In the following table I have gathered the effective electron mass and mean nearest-neighbour distance of 14 crystals of space group P-3m1 that contain sulfur, which were obtained from PBE+D3(BJ) calculations carried out in VASP 6.6.1. The mean atomic mass is included for comparison, and it is obtained from the chemical formula rather than from the calculations.

| crystal | mean atomic mass (u) | electron mass (mₑ) | mean nearest-neighbour distance (Å) |
|---|---|---|---|
| Pd3P2S8 | 49.1 | 1.08 | 2.111 |
| W2TeS3 | 98.6 | 0.90 | 2.466 |
| ZrSn2S6 | 57.9 | 0.65 | 2.573 |
| Zr2Hf2SnS10 | 65.2 | 0.60 | 2.553 |
| Zr2SeS3 | 59.6 | 0.55 | 2.594 |
| HfSn4S10 | 64.9 | 0.51 | 2.572 |
| W2Se3S | 106.1 | 0.51 | 2.495 |
| Hf2SnS6 | 74.2 | 0.50 | 2.550 |
| HfSnS4 | 70.9 | 0.45 | 2.558 |
| PtSn2S6 | 69.4 | 0.42 | 2.517 |
| PtSnS4 | 73.7 | 0.41 | 2.485 |
| Sc2Zn2S5 | 42.3 | 0.39 | 2.494 |
| Sn3Se2S4 | 71.4 | 0.34 | 2.632 |
| In4SeS3 | 79.3 | 0.12 | 2.565 |

The mean nearest-neighbour distance does not follow the effective electron mass in any obvious pattern across this set of crystals. At 2.632 Å, the mean nearest-neighbour distance of Sn3Se2S4 is the largest in the table, whereas Pd3P2S8 has the smallest mean nearest-neighbour distance, with 2.111 Å.